This table presents the densities of states near the Fermi level of 9 crystals that contain palladium. The values were computed with LDA using SIESTA. The underlying structures are those obtained from an earlier relaxation with PBEsol. Unlike the other columns, the mean atomic mass is determined by the formula alone and was not calculated.

| crystal | DOS within 0.2 eV of the Fermi level (states/eV per atom) | mean atomic mass (u) |
|---|---|---|
| NiPdSi4 (R-3m) | 0.33 | 46.24 |
| Co2AgPd2Si5 (P4mm) | 0.52 | 57.90 |
| Pd4Si3Ge (R3) | 0.28 | 72.82 |
| CoPdGe2 (P2_1) | 0.53 | 77.65 |
| Fe3CoPd3 (I4mm) | 0.82 | 77.96 |
| CoNiPd2Ge2 (P-6m2) | 0.59 | 79.29 |
| NiPd2PtGe2 (P-6m2) | 0.52 | 101.98 |
| MnFePd5Pt (Pmmm) | 0.73 | 104.75 |
| VPd2Pt2Ge (Pmmm) | 0.78 | 121.10 |

Of all the entries, Fe3CoPd3 shows the highest density of states near the Fermi level (0.82 states/eV per atom) and Pd4Si3Ge the lowest (0.28 states/eV per atom). As a rule, those crystals whose mean atomic mass is higher also have a density of states near the Fermi level that is higher. Not every pair follows the trend. NiPd2PtGe2, whose mean atomic mass is higher than that of Fe3CoPd3 (101.98 u versus 77.96 u), has a density of states near the Fermi level of 0.52 states/eV per atom, which is lower than the 0.82 states/eV per atom found for Fe3CoPd3. For CoPdGe2 the mean atomic mass is 77.65 u and for Fe3CoPd3 it is 77.96 u, nearly the same value, but the density of states near the Fermi level is 0.53 states/eV per atom for the former and 0.82 states/eV per atom for the latter.